## Calculated elastic constant C33, elastic constant C44, density and elastic constant C13 of crystals of three elements

The following table gives the elastic constant C33, elastic constant C44, density and elastic constant C13 of 11 crystals of three elements. Every value in it was calculated with SevenNet-0 in SevenNet.

```
crystal,C33 (GPa),C44 (GPa),density (g/cm³),C13 (GPa)
Hf2TiC3 (I4/mmm),541.44,118.2,10.3,119.76
RuWO4 (I4_1md),292.85,56.5,8.4,205.73
NiCuSn (P3m1),197.78,54.2,7.8,112.75
SnPb3Se4 (P4/mmm),98.71,9.5,7.4,13.19
ScNiGe (P-62m),173.69,46.5,6.3,116.73
Al4Ni3Cu (P4/mmm),161.41,38.3,5.8,124.10
Cd6TeSe5 (P3m1),65.61,10.4,5.4,31.20
Zr3HfS8 (P-4m2),156.10,7.1,4.7,79.83
AgHF2 (R-3m),59.91,3.5,4.2,36.28
Sr3YSi8 (R32),95.25,2.5,3.5,53.79
CaMnS2 (R3m),72.78,9.9,2.5,30.94
```

As a rough rule, the higher the elastic constant C33, the higher the density, with some exceptions. I would point to Al4Ni3Cu and SnPb3Se4 as a case that goes against this. Although Al4Ni3Cu has the higher elastic constant C33 (161.41 GPa, compared with 98.71 GPa), its density (5.8 g/cm³) is lower than that of SnPb3Se4 (7.4 g/cm³). The density ranges from 2.5 g/cm³ for CaMnS2 up to 10.3 g/cm³ for Hf2TiC3.